### Selected crystals with the fcc structure: calculated density of states near the Fermi level, Fermi velocity and lattice parameter a

The table lists the density of states near the Fermi level, Fermi velocity and lattice parameter a of 13 crystals with the fcc structure, calculated with rev-vdW-DF2 in CP2K.

```json
[
  {"crystal": "Al", "DOS within 0.2 eV of the Fermi level (states/eV per atom)": 0.4, "mean Fermi velocity (×10⁵ m/s)": 15.24, "a (Å)": 4.0476},
  {"crystal": "Ag", "DOS within 0.2 eV of the Fermi level (states/eV per atom)": 0.3, "mean Fermi velocity (×10⁵ m/s)": 14.09, "a (Å)": 4.1201},
  {"crystal": "Au", "DOS within 0.2 eV of the Fermi level (states/eV per atom)": 0.3, "mean Fermi velocity (×10⁵ m/s)": 13.17, "a (Å)": 4.1249},
  {"crystal": "Cu", "DOS within 0.2 eV of the Fermi level (states/eV per atom)": 0.3, "mean Fermi velocity (×10⁵ m/s)": 10.88, "a (Å)": 3.6271},
  {"crystal": "Re", "DOS within 0.2 eV of the Fermi level (states/eV per atom)": 0.9, "mean Fermi velocity (×10⁵ m/s)": 7.35, "a (Å)": 3.8961},
  {"crystal": "Tc", "DOS within 0.2 eV of the Fermi level (states/eV per atom)": 1.1, "mean Fermi velocity (×10⁵ m/s)": 6.93, "a (Å)": 3.8594},
  {"crystal": "Nb", "DOS within 0.2 eV of the Fermi level (states/eV per atom)": 1.5, "mean Fermi velocity (×10⁵ m/s)": 5.15, "a (Å)": 4.2049},
  {"crystal": "Hf", "DOS within 0.2 eV of the Fermi level (states/eV per atom)": 1.5, "mean Fermi velocity (×10⁵ m/s)": 4.57, "a (Å)": 4.4607},
  {"crystal": "Pt", "DOS within 0.2 eV of the Fermi level (states/eV per atom)": 1.8, "mean Fermi velocity (×10⁵ m/s)": 4.16, "a (Å)": 3.9555},
  {"crystal": "Mn", "DOS within 0.2 eV of the Fermi level (states/eV per atom)": 1.5, "mean Fermi velocity (×10⁵ m/s)": 4.12, "a (Å)": 3.4967},
  {"crystal": "Y", "DOS within 0.2 eV of the Fermi level (states/eV per atom)": 1.5, "mean Fermi velocity (×10⁵ m/s)": 3.59, "a (Å)": 5.0210},
  {"crystal": "Ti", "DOS within 0.2 eV of the Fermi level (states/eV per atom)": 1.7, "mean Fermi velocity (×10⁵ m/s)": 3.54, "a (Å)": 4.0837},
  {"crystal": "Pd", "DOS within 0.2 eV of the Fermi level (states/eV per atom)": 2.3, "mean Fermi velocity (×10⁵ m/s)": 2.88, "a (Å)": 3.9278}
]
```

The lattice parameter a is largest for Y and smallest for Mn, at 5.0210 Å and 3.4967 Å respectively. The lattice parameter a does not follow the density of states near the Fermi level in any consistent way here.